What follows is a table of 8 crystals of three elements together with their elastic constant C33 and longitudinal speed of sound, each value calculated with LDA in CP2K.

```
crystal   structure  C33 (GPa)  longitudinal speed of sound (km/s)
GaAlP2         P3m1      191.3                               6.892
Sc2AlN3       P-3m1      506.5                              10.129
Sn2TeS         R-3m       78.4                               4.044
Al3SbAs2       P3m1      134.4                               5.414
Ge2TeS         R-3m      106.3                               4.786
GaIn3H12       R-3m       67.6                               4.558
Pb2TeS         R-3m       79.8                               3.438
Ga3SbAs2       P3m1      135.2                               4.604
```

- For most pairs of crystals in the table, the one whose longitudinal speed of sound is higher also has the higher elastic constant C33.
- A counterexample appears with GaIn3H12 and Pb2TeS: with 4.558 km/s against 3.438 km/s, GaIn3H12 has the higher longitudinal speed of sound, and still its elastic constant C33 is lower, at 67.6 GPa compared with 79.8 GPa.
- The 3 crystals that contain aluminium have a mean elastic constant C33 of 277.4 GPa, while the remaining crystals average 93.5 GPa.
- The highest elastic constant C33 in this set belongs to Sc2AlN3 (506.5 GPa), and the lowest elastic constant C33 belongs to GaIn3H12 (67.6 GPa).
- With one element stepping down its group through Ge2TeS 106.3 GPa, Sn2TeS 78.4 GPa, Pb2TeS 79.8 GPa, the elastic constant C33 follows no single direction.